Effective electron mass and density of crystals that contain sulfur

For 8 crystals that contain sulfur the effective electron mass and density were computed with r2SCAN, using VASP 6.6.1, and the results are listed below.

| crystal | structure | electron mass (mₑ) | density (g/cm³) |
|---|---|---|---|
| Cd3HgS4 | P3m1 | 0.114 | 5.390 |
| In2S3 | R-3c | 0.103 | 4.849 |
| Mg2GaAgS4 | Pmn2_1 | 0.245 | 3.327 |
| Zn5SeS4 | I-4m2 | 0.180 | 4.401 |
| Mg2CdSe2S | Cmc2_1 | 0.219 | 3.761 |
| Na3SbS4 | I-43m | 0.858 | 2.880 |
| Mg3Zn2Cd3S8 | Pm | 0.212 | 3.628 |
| MgCd2Te2S | Imm2 | 0.153 | 4.826 |

In most cases, a crystal whose density is higher has an effective electron mass that is smaller. Cd3HgS4 goes against this. Its density is higher than that of In2S3 (5.390 g/cm³ against 4.849 g/cm³), yet its effective electron mass is larger (0.114 mₑ against 0.103 mₑ). Looking at the effective electron mass, the range runs from 0.103 mₑ for In2S3 up to 0.858 mₑ for Na3SbS4.

It is worth remembering that a calculation of this type cannot say whether a crystal can be made. Some of the ones listed here exist only on paper.